Calculated transverse speed of sound, lattice parameter a, formation energy and elastic constant C12 of crystals of space group P3m1 that contain selenium

For 10 crystals of space group P3m1 that contain selenium, the table gives the transverse speed of sound, lattice parameter a, formation energy and elastic constant C12 obtained from PET-OMat-S calculations in UPET 0.3.1.

\begin{tabular}{lrrrr}
\hline
crystal & transverse speed of sound (km/s) & a (Å) & formation energy (eV/atom) & C12 (GPa) \\
\hline
NiPdTeSe & 1.4 & 3.968 & -0.2560 & 88.7 \\
Zn4Se3S & 2.4 & 4.002 & -0.7274 & 41.8 \\
Zn2TeSe & 2.1 & 4.215 & -0.5651 & 35.5 \\
Ge2SnTe2Se & 1.7 & 4.226 & -0.2065 & 20.1 \\
Cd3HgSeS3 & 1.7 & 4.262 & -0.5062 & 41.9 \\
GeSn2Te2Se & 1.6 & 4.315 & -0.2637 & 18.7 \\
Cd4Se3S & 1.7 & 4.345 & -0.6253 & 38.8 \\
Hg4Se3S & 1.4 & 4.386 & -0.1705 & 35.7 \\
Cd7HgSe8 & 1.7 & 4.398 & -0.5700 & 36.8 \\
Cd5HgTe4Se2 & 1.5 & 4.595 & -0.4366 & 29.7 \\
\hline
\end{tabular}

In general, a higher formation energy goes with a lower transverse speed of sound in this table. The tendency does not hold for Ge2SnTe2Se and Cd5HgTe4Se2. Of the two, Ge2SnTe2Se has the higher formation energy (−0.2065 eV/atom against −0.4366 eV/atom), while its transverse speed of sound is higher: 1.7 km/s against 1.5 km/s. Down one group of the periodic table, the series Zn4Se3S 2.4 km/s, Cd4Se3S 1.7 km/s, Hg4Se3S 1.4 km/s shows a transverse speed of sound that decreases at each step.